# The band gap and effective hole mass of crystals of space group Pm

The values in the table below are the band gap and effective hole mass of 8 crystals of space group Pm, calculated with PBE using VASP.

```
crystal,band gap (eV),hole mass (mₑ)
Al4AsP3,0.48,0.23
AlBP2,0.66,0.36
ZnSnO2,0.80,2.36
CsRbCdSnI6,0.86,0.31
ScIn2BN4,0.88,0.83
K4Si7Sn5P12,1.19,3.00
Cs4Sn3PbI12,2.09,2.76
Mg3ZnSn2O8,2.27,3.66
```

Of all the crystals in the table, Mg3ZnSn2O8 has the largest effective hole mass, at 3.66 mₑ, while Al4AsP3 has the smallest, at 0.23 mₑ. The effective hole mass and the band gap broadly go together here, so that a larger effective hole mass usually comes with a larger band gap.

AlBP2 and CsRbCdSnI6 go against the trend. With an effective hole mass of 0.36 mₑ, AlBP2 lies above CsRbCdSnI6 at 0.31 mₑ, while its band gap is smaller, at 0.66 eV against 0.86 eV. The mean effective hole mass is 2.42 mₑ for the 5 crystals that contain tin and 0.47 mₑ for all the others.

Calculations of this kind don't show whether all of these crystals can actually be made, and some of them exist only on paper.